**Crystals of space group Pmmm: mean nearest-neighbour distance and density**

Below are the mean nearest-neighbour distance and density of 15 crystals of space group Pmmm. The calculations used PBEsol as implemented in VASP. Mean atomic masses need no calculation of the kind above. They are read off the chemical formula.

<table>
<tr><th>crystal</th><th>mean atomic mass (u)</th><th>mean nearest-neighbour distance (Å)</th><th>density (g/cm³)</th></tr>
<tr><td>MnAlNiIr</td><td>83.21</td><td>2.54</td><td>10.827</td></tr>
<tr><td>Hf2NbWGe8</td><td>101.23</td><td>2.76</td><td>10.293</td></tr>
<tr><td>Y2InN3</td><td>55.78</td><td>2.39</td><td>6.713</td></tr>
<tr><td>FeNi3</td><td>57.98</td><td>2.45</td><td>9.110</td></tr>
<tr><td>Zr2CN</td><td>52.12</td><td>2.29</td><td>7.034</td></tr>
<tr><td>SrCaAsH</td><td>50.91</td><td>2.60</td><td>3.594</td></tr>
<tr><td>TiTaGe2</td><td>93.52</td><td>2.76</td><td>9.791</td></tr>
<tr><td>Lu2CoRhC2</td><td>89.30</td><td>2.03</td><td>10.312</td></tr>
<tr><td>Fe3CoNi8</td><td>58.00</td><td>2.45</td><td>9.111</td></tr>
<tr><td>ZrSi2SnO8</td><td>32.84</td><td>1.89</td><td>5.258</td></tr>
<tr><td>Y3Sc4GaN8</td><td>39.27</td><td>2.26</td><td>5.329</td></tr>
<tr><td>PdPt3</td><td>172.91</td><td>2.76</td><td>19.325</td></tr>
<tr><td>Ti2CdPb</td><td>103.84</td><td>2.93</td><td>9.103</td></tr>
<tr><td>Y2PCl2F</td><td>49.78</td><td>2.54</td><td>3.391</td></tr>
<tr><td>Co3Ni2IrRu2</td><td>86.07</td><td>2.51</td><td>12.299</td></tr>
</table>

Ti2CdPb has the largest mean nearest-neighbour distance in the table, 2.93 Å, and ZrSi2SnO8 has the smallest mean nearest-neighbour distance, 1.89 Å. The mean atomic mass and the mean nearest-neighbour distance tend to rise together: a higher mean atomic mass usually comes with a larger mean nearest-neighbour distance. Lu2CoRhC2 and Y2PCl2F run counter to this tendency. The mean atomic mass of Lu2CoRhC2 (89.30 u) exceeds that of Y2PCl2F (49.78 u), whereas the mean nearest-neighbour distance of Lu2CoRhC2 (2.03 Å) is smaller than that of Y2PCl2F (2.54 Å).